We ran PET-MAD-S 1.6 calculations in UPET for 13 point defects in crystals that contain aluminium, and the table gives their outward shift of the neighbours, defect formation energy and maximum shift of a host atom.

```
crystal      crystal structure                                                                                defect  mean outward shift of neighbours (Å)  defect formation energy (eV)  max. shift of a host atom (Å)
AlIr                 CsCl type                                                   Ir-on-Al antisite, cell of 32 atoms                                 0.061                          5.63                            0.1
AlCu                      R-3m                                                   Cu-on-Al antisite, cell of 32 atoms                                -0.029                          0.21                            0.1
Al3Cu                     C2/m                                                   Al-on-Cu antisite, cell of 48 atoms                                 0.043                          0.35                            0.1
Al4CoIr                 P4/mmm                                                          Ir vacancy, cell of 23 atoms                                -0.034                          3.21                            0.1
Al2Cu             antifluorite                                                   Al-on-Cu antisite, cell of 24 atoms                                 0.108                          0.31                            0.1
AlCuSeS                     Cm        Se-on-S antisite, −2.25% biaxial strain in the (11-20) plane, cell of 36 atoms                                 0.110                          0.55                            0.1
AlGa2In2As5                R3m                                     In-on-Ga antisite (site 2 of 2), cell of 30 atoms                                 0.132                          0.07                            0.1
AlGaIn4P6                   Cm                                     Ga-on-In antisite (site 2 of 4), cell of 36 atoms                                -0.141                         -0.22                            0.2
VAlC2                     P3m1                                      Al-on-V antisite (5-fold site), cell of 32 atoms                                 0.081                          1.35                            0.2
Al3InCu2                  Fmm2                                     In-on-Al antisite (7-fold site), cell of 36 atoms                                 0.085                          0.40                            0.2
AlGa3Sb3As                 R3m  Ga vacancy (site 2 of 3), −1.5% biaxial strain in the (0001) plane, cell of 31 atoms                                -0.287                          2.00                            0.3
Zr6AlSn                   Pm-3                                                          Zr vacancy, cell of 31 atoms                                -0.008                          2.15                            0.3
Al3InSb2AsP               Pmm2                                                    In-on-P antisite, cell of 32 atoms                                 0.177                          2.61                            0.3
```

For these crystals, the outward shift of the neighbours and the maximum shift of a host atom show no evident connection. The outward shift of the neighbours ranges from -0.287 Å for the Ga vacancy in AlGa3Sb3As up to 0.177 Å for the In-on-P antisite in Al3InSb2AsP. The 3 crystals that contain gallium have a mean outward shift of the neighbours of -0.099 Å. The others average 0.059 Å. The defects are neutral, and their energies refer to atoms exchanged with the pure elements.